GPAW calculations with revPBE supplied the densities of states near the Fermi level of the 16 crystals that contain aluminium tabulated below. The geometries used here come from an earlier relaxation with PBE. Being fixed by the formula, the mean atomic mass is listed for reference and was not calculated.

\begin{tabular}{lrrr}
\hline
crystal & structure & mean atomic mass (u) & DOS within 0.2 eV of the Fermi level (states/eV per atom) \\
\hline
AlInSbP & R3m & 74 & 0.06 \\
Cs2AlCuCl6 & P4/mmm & 57 & 0.10 \\
AlGaAsN & Pmm2 & 46 & 0.15 \\
AlAuSe2 & P3m1 & 95 & 0.16 \\
Al3B5C & Amm2 & 16 & 0.17 \\
AlCu & C2/m & 45 & 0.21 \\
AlB2P2N & P3m1 & 21 & 0.25 \\
Al4CuAg & P4/mmm & 47 & 0.33 \\
AlCu3 & Pmmn & 54 & 0.33 \\
AlCoRuSn & P4mm & 76 & 0.34 \\
Al3Ga2 & C2/m & 44 & 0.40 \\
Al4Ni & I4/m & 33 & 0.41 \\
AlIn3 & P-6m2 & 93 & 0.47 \\
BaZrAl4Au4 & P4mm & 112 & 0.51 \\
Mn3AlC & Pm-3m & 41 & 0.74 \\
Al4NiRhMo2 & R-3m & 58 & 1.13 \\
\hline
\end{tabular}

No clear relation between mean atomic mass and density of states near the Fermi level appears in this table. Between AlInSbP, at 0.06 states/eV per atom, and Al4NiRhMo2, at 1.13 states/eV per atom, lie all other densities of states near the Fermi level of the table.